For this report I calculated the band gaps of 12 crystals that contain oxygen with rSCAN, using VASP, and the results are collected in the table. All structures were taken from an earlier relaxation with r2SCAN. I did not calculate the mean atomic mass, since it can be worked out from the chemical formula alone.

```json
[
  {"crystal": "Ga2O3 (R-3c)", "mean atomic mass (u)": 37.5, "band gap (eV)": 3.44},
  {"crystal": "SrCaSn2O6 (Fm-3m)", "mean atomic mass (u)": 46.1, "band gap (eV)": 2.39},
  {"crystal": "TiV3O8 (Cm)", "mean atomic mass (u)": 27.4, "band gap (eV)": 0.00},
  {"crystal": "LaBiO3 (P-3m1)", "mean atomic mass (u)": 79.2, "band gap (eV)": 2.78},
  {"crystal": "SbO2 (C2/c)", "mean atomic mass (u)": 51.3, "band gap (eV)": 2.72},
  {"crystal": "LaSO (Cmce)", "mean atomic mass (u)": 62.3, "band gap (eV)": 1.84},
  {"crystal": "WO3 (P2_1/c)", "mean atomic mass (u)": 58.0, "band gap (eV)": 1.96},
  {"crystal": "Ba2ZrTiO6 (P4/mmm)", "mean atomic mass (u)": 51.0, "band gap (eV)": 2.20},
  {"crystal": "SrCaNb2O6 (P4/mmm)", "mean atomic mass (u)": 41.0, "band gap (eV)": 0.00},
  {"crystal": "InAgSn2O6 (I-42m)", "mean atomic mass (u)": 55.6, "band gap (eV)": 0.29},
  {"crystal": "SnSiO4 (P321)", "mean atomic mass (u)": 35.1, "band gap (eV)": 2.93},
  {"crystal": "BaNaNbBiO6 (F-43m)", "mean atomic mass (u)": 55.8, "band gap (eV)": 0.00}
]
```

I could not find any clear relation between the mean atomic mass and the band gap in this table.